This entry records calculated lattice parameter a and shear modulus for 9 crystals with the rock-salt structure. All values were obtained with PBEsol as implemented in VASP.

| crystal | a (Å) | shear modulus (GPa) |
|---|---|---|
| ZrAs | 5.4085 | 67.11 |
| GdAs | 5.8053 | 51.36 |
| ZrGe | 5.4141 | 50.45 |
| SiSb | 5.5905 | 47.26 |
| CoSe | 4.8445 | 35.57 |
| LuTe | 5.9521 | 21.42 |
| AgI | 5.9847 | 14.01 |
| CsF | 5.9573 | 10.95 |
| TlCl | 6.3300 | 7.61 |

- There is a general tendency for the lattice parameter a to be smaller in crystals whose shear modulus is higher.
- The tendency does not hold for GdAs and CoSe. Although the shear modulus of GdAs is higher (51.36 GPa, compared with 35.57 GPa), its lattice parameter a of 5.8053 Å is larger than the 4.8445 Å of CoSe.
- The shear modulus ranges from 7.61 GPa for TlCl to 67.11 GPa for ZrAs.